We collect here the minimum direct gap, surface energy, mean nearest-neighbour distance and ionisation energy of 9 films that contain cadmium. r2SCAN calculations in the unnamed code provide every value.

<table>
<tr><th>crystal</th><th>crystal structure</th><th>film</th><th>minimum direct gap (eV)</th><th>surface energy (J/m²)</th><th>mean nearest-neighbour distance (Å)</th><th>ionisation energy (eV)</th></tr>
<tr><td>ZnCd2S3(100)</td><td>C2</td><td>18.0 Å</td><td>2.04</td><td>0.479</td><td>2.40</td><td>6.28</td></tr>
<tr><td>Mg2CdSe3(010)</td><td>Cc</td><td>12.7 Å</td><td>2.70</td><td>0.462</td><td>2.55</td><td>6.44</td></tr>
<tr><td>CdSnO3(11-20)</td><td>R3c</td><td>5.5 Å</td><td>1.45</td><td>1.188</td><td>2.05</td><td>6.54</td></tr>
<tr><td>ZnCdTe2(11-20)</td><td>P3m1</td><td>6.6 Å</td><td>2.39</td><td>0.246</td><td>2.65</td><td>5.70</td></tr>
<tr><td>CdCN2(10-10)</td><td>R-3m</td><td>6.1 Å</td><td>0.83</td><td>0.784</td><td>1.45</td><td>5.43</td></tr>
<tr><td>Mg2ZnCdSe4(100)</td><td>I-42m</td><td>11.8 Å</td><td>0.94</td><td>1.135</td><td>2.45</td><td>6.24</td></tr>
<tr><td>CdSe(110)</td><td>rock salt</td><td>8.0 Å</td><td>0.44</td><td>0.537</td><td>2.66</td><td>5.25</td></tr>
<tr><td>Cs4CdAsP(11-20)</td><td>R3m</td><td>12.4 Å</td><td>0.79</td><td>0.218</td><td>3.07</td><td>2.24</td></tr>
<tr><td>BeCdSn2P4(100)</td><td>I-4</td><td>8.5 Å</td><td>1.12</td><td>0.887</td><td>2.34</td><td>4.97</td></tr>
</table>

- A larger minimum direct gap usually goes with a higher ionisation energy, although the trend is not strict.
- Compare ZnCdTe2(11-20) with CdSnO3(11-20): the minimum direct gap of ZnCdTe2(11-20), 2.39 eV, exceeds that of CdSnO3(11-20), 1.45 eV, yet the ionisation energy of ZnCdTe2(11-20), 5.70 eV, is lower than the 6.54 eV of CdSnO3(11-20).
- Another pair runs against the tendency. Although BeCdSn2P4(100) shows the larger minimum direct gap (1.12 eV, compared with 0.83 eV for CdCN2(10-10)), its ionisation energy of 4.97 eV is lower than that of CdCN2(10-10) (5.43 eV).
- Mg2CdSe3(010) has the largest minimum direct gap in the table, 2.70 eV, and CdSe(110) the smallest, 0.44 eV.